The following table gives calculated values for the minimum direct gap and mean nearest-neighbour distance of 17 crystals of space group P3m1. The calculations were carried out in SIESTA with optB88-vdW. The mean atomic mass given in the table is not a result of the calculations. It follows directly from the chemical formula.

| crystal | mean atomic mass (u) | minimum direct gap (eV) | mean nearest-neighbour distance (Å) |
|---|---|---|---|
| AlBPN | 20.7 | 1.5 | 1.7908 |
| Al2InN3 | 35.1 | 1.2 | 1.9418 |
| MgZn3O4 | 35.6 | 1.4 | 1.9926 |
| ScAlInN3 | 38.1 | 2.3 | 2.1962 |
| Be2CdHgS4 | 57.4 | 0.7 | 2.2635 |
| AlGa2P3 | 43.2 | 1.4 | 2.3989 |
| Al4Se3S | 47.1 | 2.0 | 2.4576 |
| Al2GaAs3 | 58.1 | 0.9 | 2.4953 |
| AlGaIn4P6 | 61.8 | 0.5 | 2.4966 |
| Ga4Te2SeS | 80.6 | 0.4 | 2.5338 |
| WMoTe2S2 | 99.9 | 1.2 | 2.5553 |
| Zn2Cd3HgSe6 | 95.2 | 0.2 | 2.5929 |
| HfSeS | 96.5 | 1.6 | 2.6001 |
| In4Se3S | 91.0 | 0.2 | 2.6747 |
| GaIn3Te2S2 | 91.7 | 0.3 | 2.6939 |
| Zn2Cd3HgTe6 | 119.5 | 0.3 | 2.7810 |
| Sr3SnI8 | 116.4 | 2.1 | 3.2791 |

Of the crystals in the table, Sr3SnI8 has the largest mean nearest-neighbour distance, 3.2791 Å, and AlBPN has the smallest, 1.7908 Å. When we compare mean atomic mass and mean nearest-neighbour distance, we find that the two tend to rise together: a higher mean atomic mass mostly goes with a larger mean nearest-neighbour distance. The tendency does not hold for every pair. Compare WMoTe2S2 and In4Se3S: WMoTe2S2 has the higher mean atomic mass (99.9 u against 91.0 u), while its mean nearest-neighbour distance is smaller (2.5553 Å against 2.6747 Å).